### Mean nearest-neighbour distance and density in crystals that contain titanium, computed values

Using the unnamed code with PBE+D3(BJ)-ATM, mean nearest-neighbour distance and density were calculated for 12 crystals that contain titanium. The table gives the results. The mean atomic mass is not a calculated result. It follows directly from the formula.

```
crystal      structure  mean nearest-neighbour distance (Å)  mean atomic mass (u)  density (g/cm³)
HfTi2CN2          Imm2                                2.139                    52             8.37
HfTi4RuC2N4         C2                                2.091                    46             7.61
TiWO4             Cmmm                                1.978                    49             7.51
TiWO4          P-42_1m                                1.968                    49             7.47
Ba2HfTiO6         Pmm2                                2.142                    60             7.14
Ti2RuCN2          Imm2                                2.049                    39             6.71
ZrTiO4          P4/mmm                                2.129                    34             5.53
TiN          rock salt                                2.107                    31             5.49
ZrTiSe2S2         P3m1                                2.530                    60             4.66
TiSiO4          P2_1/c                                1.805                    23             4.24
TiO2          P4_2/mnm                                1.952                    27             4.22
TiO2            rutile                                1.952                    27             4.22
```

At 2.530 Å, the mean nearest-neighbour distance of ZrTiSe2S2 is the largest in the set, while TiSiO4 sits at the bottom with 1.805 Å. In general, mean nearest-neighbour distance and mean atomic mass go up together here, with a few departures. Not every pair fits. TiN has 2.107 Å for the mean nearest-neighbour distance and TiWO4 (P-42_1m) has 1.968 Å, but the mean atomic mass of TiN (31 u) is lower than that of TiWO4 (P-42_1m) (49 u). Compare ZrTiO4 with TiWO4 (Cmmm) as well. The mean nearest-neighbour distance of ZrTiO4 is larger (2.129 Å vs 1.978 Å), while the mean atomic mass of ZrTiO4 is lower (34 u vs 49 u). The mean nearest-neighbour distance hardly separates TiWO4 (Cmmm) (1.978 Å) from TiO2 (P4_2/mnm) (1.952 Å), yet the mean atomic mass does: 49 u against 27 u. Some of these crystals exist only on paper. Calculations like these cannot say which ones can be made.